Calculated Debye temperature, band gap, longitudinal speed of sound and elastic constant C44 of crystals that contain aluminium

Calculations with PBE in VASP gave the Debye temperature, band gap, longitudinal speed of sound and elastic constant C44 of 8 crystals that contain aluminium, which are listed in the table.

| crystal | elastic Debye temperature (K) | band gap (eV) | longitudinal speed of sound (km/s) | C44 (GPa) |
|---|---|---|---|---|
| Al2O3 (R-3) | 918 | 5.649 | 9.836 | 88.83 |
| ZnAlInSe4 (I-4) | 228 | 1.474 | 3.583 | 24.64 |
| Sc3AlN4 (Pm-3m) | 914 | 0.418 | 9.998 | 177.19 |
| Al2Ga3Sb2As3 (I-4m2) | 303 | 0.180 | 4.672 | 42.78 |
| Al4RhIr3 (Im-3m) | 408 | 0.000 | 5.482 | 123.49 |
| Zr3Al (Cu3Au type) | 368 | 0.000 | 5.417 | 74.36 |
| Al2CuO4 (spinel) | 487 | 0.000 | 7.370 | 69.22 |
| NbAlCo2 (P4/mmm) | 490 | 0.000 | 6.415 | 114.66 |

A higher longitudinal speed of sound tended to go with a higher Debye temperature. Against this, Sc3AlN4 had a higher longitudinal speed of sound than Al2O3 (9.998 km/s and 9.836 km/s), while its Debye temperature was lower (914 K and 918 K). Across the table, the longitudinal speed of sound ranged from 3.583 km/s for ZnAlInSe4 to 9.998 km/s for Sc3AlN4.